The gap between filled and empty levels and maximum atomic spin moment of 6 point defects in crystals that contain aluminium were calculated with r2SCAN+D3(BJ) by means of the unnamed code. The values are reported in the table below. The crystal structures had been relaxed beforehand with PBEsol.

| crystal | crystal structure | defect | gap between filled and empty levels (eV) | max. spin moment of an atom (μB) |
|---|---|---|---|---|
| ScAlN2 | Pmmm | Sc vacancy, +1.6% biaxial strain in the (100) plane, cell of 63 atoms | 0.000 | 0.208 |
| Sc3AlO6 | R3 | F interstitial, cell of 41 atoms | 0.000 | 0.152 |
| AlGa4As5 | R3m | As vacancy (site 4 of 5), cell of 39 atoms | 0.000 | 0.074 |
| ScAl3O6 | Cm | Al vacancy (site 2 of 3), cell of 29 atoms | 0.031 | 0.625 |
| Ga3AlN4 | Cm | Ga vacancy (site 2 of 3), cell of 31 atoms | 0.647 | 0.559 |
| Al3GaO6 | Cm | P-doped, cell of 30 atoms | 0.735 | 0.298 |

A mean gap between filled and empty levels of 0.461 eV is obtained for the 3 crystals that contain gallium, as compared with 0.010 eV for the others. A tendency is seen for the maximum atomic spin moment to increase with the gap between filled and empty levels: crystals with a larger gap between filled and empty levels mostly show a larger maximum atomic spin moment. An exception is provided by P-doped Al3GaO6 and the Al vacancy in ScAl3O6. The gap between filled and empty levels is larger for P-doped Al3GaO6, at 0.735 eV compared with 0.031 eV, yet the maximum atomic spin moment of P-doped Al3GaO6 is smaller, at 0.298 μB compared with 0.625 μB.